Each of the 11 point defects in crystals that contain antimony in the table was calculated with r2SCAN in the unnamed plane-wave code, and the columns give the change in volume per atom, distance to the site's neighbours and density of states near the Fermi level that came out.

```
crystal      crystal structure                      defect  change in volume (%)  mean distance to neighbours (Å)  DOS within 0.4 eV of the Fermi level (states/eV per atom)
Cu3SbS4                  I-42m                       25% N               -11.143                            1.966                                                       0.50
InCoCuSb                Pmn2_1                      25% As                -2.414                            2.492                                                       0.54
La2Sb                   I4/mmm  As-doped, cell of 30 atoms                -1.296                            3.294                                                       1.08
Mg6CuSb                   Amm2                    8.33% In                -0.018                            3.118                                                       0.31
Al2Ni12BiSb               Fmm2  Ga-doped, cell of 32 atoms                 0.070                            2.557                                                       0.79
GaInSbN                    R3m  Si-doped, cell of 28 atoms                 0.188                            1.747                                                       0.18
LaPd2Sb2                P4/nmm                    12.5% Pb                 0.584                            2.765                                                       0.43
CuSn2Sb3                    Cc  Bi-doped, cell of 36 atoms                 0.906                            3.003                                                       0.18
Sb3Te2                    R-3m   I-doped, cell of 65 atoms                 1.000                            3.430                                                       0.47
Cu2Sb                   P4/nmm                      25% Pb                 1.321                            2.811                                                       0.30
InBSbN                     R3m   S-doped, cell of 28 atoms                 3.854                            1.942                                                       0.11
```

The density of states near the Fermi level spans the range from 0.11 states/eV per atom for S-doped InBSbN to 1.08 states/eV per atom for As-doped La2Sb. There is a tendency in the table: a higher density of states near the Fermi level mostly comes with a smaller change in volume per atom. An example that breaks the trend is I-doped Sb3Te2, which has a higher density of states near the Fermi level than Si-doped GaInSbN (0.47 states/eV per atom and 0.18 states/eV per atom) but a change in volume per atom that is larger (1.000 % and 0.188 %).